Calculations with PBEsol, performed in VASP, provide the mean nearest-neighbour distance and density of 13 crystals of space group I-4m2 that contain silicon, which are shown in the table. The column for mean atomic mass comes from the chemical formula alone and not from the calculations.

\begin{tabular}{lrrr}
\hline
crystal & mean nearest-neighbour distance (Å) & density (g/cm³) & mean atomic mass (u) \\
\hline
Si4C & 2.1165 & 2.6 & 24.87 \\
Si4Ge & 2.3644 & 3.0 & 36.99 \\
SiC & 1.8131 & 3.2 & 20.05 \\
SrScSi4 & 2.5231 & 3.5 & 40.82 \\
ZrSi4Ge5 & 2.4224 & 4.2 & 56.67 \\
Si4SnC5 & 1.9241 & 4.3 & 29.11 \\
ZrTiSi2O8 & 1.7027 & 4.3 & 26.94 \\
InSi2PO8 & 1.6975 & 4.7 & 27.50 \\
SiGe4 & 2.4279 & 4.8 & 63.72 \\
Cu4SiGeO8 & 1.7799 & 5.3 & 34.49 \\
WSi2SnO8 & 1.7197 & 6.2 & 40.56 \\
CaAuPdSi2 & 2.5745 & 7.5 & 79.93 \\
HfCoNiSi2 & 2.3565 & 8.9 & 70.46 \\
\hline
\end{tabular}

As a rule, though not without exceptions, the crystals whose mean nearest-neighbour distance is larger are also those whose mean atomic mass is higher. A case that does not fit is that of Si4C and WSi2SnO8. The mean nearest-neighbour distance is 2.1165 Å for Si4C and 1.7197 Å for WSi2SnO8, and the mean atomic mass is 24.87 u and 40.56 u, so the crystal with the larger mean nearest-neighbour distance here has the lower mean atomic mass. Among the crystals in the table, CaAuPdSi2 has the largest mean nearest-neighbour distance, at 2.5745 Å, and InSi2PO8 the smallest, at 1.6975 Å.